Films that contain magnesium, calculated minimum direct gap, electron affinity, surface energy and ionisation energy

The table lists the minimum direct gap, electron affinity, surface energy and ionisation energy of 6 films that contain magnesium, calculated with AM05 in SIESTA.

| crystal | crystal structure | film | minimum direct gap (eV) | electron affinity (eV) | surface energy (J/m²) | ionisation energy (eV) |
|---|---|---|---|---|---|---|
| MgCd2HgSe4(010) | Cm | 8.6 Å | 1.591 | 4.258 | 0.3 | 5.8 |
| MgTe(10-10) | NiAs type | 11.0 Å | 1.615 | 4.164 | 0.5 | 5.6 |
| SrMgTeSe(11-20) | R3m | 8.7 Å | 1.934 | 2.421 | 0.5 | 4.4 |
| MgZnSe2(11-20) | P3m1 | 8.2 Å | 2.557 | 3.555 | 0.4 | 6.1 |
| MgS(001) | rock salt | 7.8 Å | 3.201 | 2.721 | 0.5 | 5.4 |
| MgF2(110) | rutile | 13.1 Å | 5.799 | 2.811 | 0.7 | 8.6 |

Crystals with a higher surface energy mostly have a larger minimum direct gap as well. Compare MgTe(10-10) with MgZnSe2(11-20): surface energy 0.5 J/m² against 0.4 J/m², minimum direct gap 1.615 eV against 2.557 eV. The surface energy of MgTe(10-10) is higher, yet its minimum direct gap is smaller. Surface energy ranges from 0.3 J/m² for MgCd2HgSe4(010) to 0.7 J/m² for MgF2(110).